We start from a table of 19 hydrogen interstitials. The columns give the maximum shift of a host atom and density of states near the Fermi level, which were obtained from PBEsol calculations run in VASP 6.6.1.

| crystal | crystal structure | defect | max. shift of a host atom (Å) | DOS within 0.4 eV of the Fermi level (states/eV per atom) |
|---|---|---|---|---|
| Cd2SeS | R-3m | H interstitial, cell of 29 atoms | 0.339 | 0.08 |
| AlInSbAs | R3m | H interstitial, cell of 29 atoms | 0.336 | 0.40 |
| LiHg | CsCl type | H interstitial, cell of 33 atoms | 0.299 | 0.30 |
| AlSb | P1 | H interstitial, cell of 31 atoms | 0.289 | 0.43 |
| PdPt3Si4 | Pm | H interstitial, cell of 33 atoms | 0.172 | 0.26 |
| TiTa3Si8 | C222 | H interstitial, cell of 25 atoms | 0.167 | 0.32 |
| Li3Pb | Fm-3m | H interstitial, cell of 33 atoms | 0.158 | 0.31 |
| Ba2LaTaCu2O8 | P4/mmm | H interstitial, cell of 29 atoms | 0.143 | 0.17 |
| Ti2AuPt | P4/mmm | H interstitial, cell of 33 atoms | 0.110 | 1.06 |
| TiN | rock salt | H interstitial, cell of 33 atoms | 0.108 | 0.39 |
| Nb3Pb | Pm-3n | H interstitial, cell of 33 atoms | 0.103 | 1.07 |
| HfTiCuSb3 | Pmm2 | H interstitial, cell of 25 atoms | 0.081 | 0.56 |
| HfCo2Si2 | I4/mmm | H interstitial, cell of 26 atoms | 0.074 | 0.53 |
| TaMoN2 | P3m1 | H interstitial, cell of 33 atoms | 0.072 | 0.31 |
| Pt2Si | I4/mmm | H interstitial, cell of 25 atoms | 0.061 | 0.29 |
| NiRhAs | P4/nmm | H interstitial, cell of 25 atoms | 0.053 | 0.27 |
| W2B | I4/mcm | H interstitial, cell of 25 atoms | 0.049 | 0.52 |
| AlAg | P3m1 | H interstitial, cell of 33 atoms | 0.044 | 0.33 |
| ScTaB4 | Pmmm | H interstitial, cell of 25 atoms | 0.042 | 0.14 |

The maximum shift of a host atom ranges from 0.042 Å for the H interstitial in ScTaB4 up to 0.339 Å for the H interstitial in Cd2SeS. The density of states near the Fermi level and the maximum shift of a host atom do not seem to follow each other here in any clear way.